**Comparison of heat capacity at 300 K, elastic constant C12, mean nearest-neighbour distance and basal-plane thermal expansion coefficient at 300 K across crystals that contain tantalum**

The table below lists the heat capacity at 300 K, elastic constant C12, mean nearest-neighbour distance and basal-plane thermal expansion coefficient at 300 K of 6 crystals that contain tantalum, as calculated with PET-OMAD-S in UPET.

<table>
<tr><th>crystal</th><th>structure</th><th>isobaric heat capacity at 300 K (J/(K·mol of atoms))</th><th>C12 (GPa)</th><th>mean nearest-neighbour distance (Å)</th><th>basal-plane thermal expansion coefficient at 300 K (×10⁻⁶/K)</th></tr>
<tr><td>Ta2NbN3</td><td>P-6m2</td><td>19.2</td><td>178.7</td><td>2.21</td><td>5.8</td></tr>
<tr><td>TaMo2</td><td>I4/mmm</td><td>23.6</td><td>158.6</td><td>2.72</td><td>5.0</td></tr>
<tr><td>HfTaN2</td><td>P-3m1</td><td>20.3</td><td>157.8</td><td>2.24</td><td>12.1</td></tr>
<tr><td>TaMoC2</td><td>P-3m1</td><td>18.9</td><td>157.7</td><td>2.21</td><td>8.2</td></tr>
<tr><td>Hf2TaC2N</td><td>P-3m1</td><td>18.9</td><td>142.2</td><td>2.25</td><td>5.5</td></tr>
<tr><td>Hf2TaC3</td><td>P-3m1</td><td>18.8</td><td>128.6</td><td>2.26</td><td>6.0</td></tr>
</table>

The highest elastic constant C12 in the table is found for Ta2NbN3, at 178.7 GPa, and the lowest elastic constant C12 for Hf2TaC3, at 128.6 GPa. As a rule, though not without exceptions, the heat capacity at 300 K is higher for those crystals whose elastic constant C12 is higher. Exceptions do occur. For Ta2NbN3, an elastic constant C12 of 178.7 GPa is found together with a heat capacity at 300 K of 19.2 J/(K·mol of atoms), and for TaMo2, an elastic constant C12 of 158.6 GPa together with a heat capacity at 300 K of 23.6 J/(K·mol of atoms). Thus Ta2NbN3 has the higher elastic constant C12, but its heat capacity at 300 K is lower. For the 3 crystals that contain carbon, the elastic constant C12 averages 142.8 GPa. The remaining crystals average 165.0 GPa.